Below you'll find minimum direct gaps of 8 crystals of two elements, as calculated with PBE in VASP. All calculations start from structures already relaxed with r2SCAN. Keep in mind that the mean atomic mass is simply worked out from the formula.

```json
[
  {"crystal": "SiC", "structure": "P6_3mc", "mean atomic mass (u)": 20.0, "minimum direct gap (eV)": 3.3},
  {"crystal": "Au2O3", "structure": "Fdd2", "mean atomic mass (u)": 88.4, "minimum direct gap (eV)": 1.2},
  {"crystal": "LiCl", "structure": "rock salt", "mean atomic mass (u)": 21.2, "minimum direct gap (eV)": 6.4},
  {"crystal": "GaAs", "structure": "wurtzite", "mean atomic mass (u)": 72.3, "minimum direct gap (eV)": 0.5},
  {"crystal": "HfO2", "structure": "Pbca", "mean atomic mass (u)": 70.2, "minimum direct gap (eV)": 4.0},
  {"crystal": "Ta2O5", "structure": "Pmmn", "mean atomic mass (u)": 63.1, "minimum direct gap (eV)": 2.9},
  {"crystal": "InP", "structure": "wurtzite", "mean atomic mass (u)": 72.9, "minimum direct gap (eV)": 0.7},
  {"crystal": "La2O3", "structure": "P6/mmm", "mean atomic mass (u)": 65.2, "minimum direct gap (eV)": 2.1}
]
```

Crystals with a larger minimum direct gap mostly have a lower mean atomic mass, though not in every case. Compare Au2O3 with GaAs: Au2O3 has the larger minimum direct gap, 1.2 eV against 0.5 eV, while its mean atomic mass of 88.4 u is higher than the 72.3 u of GaAs.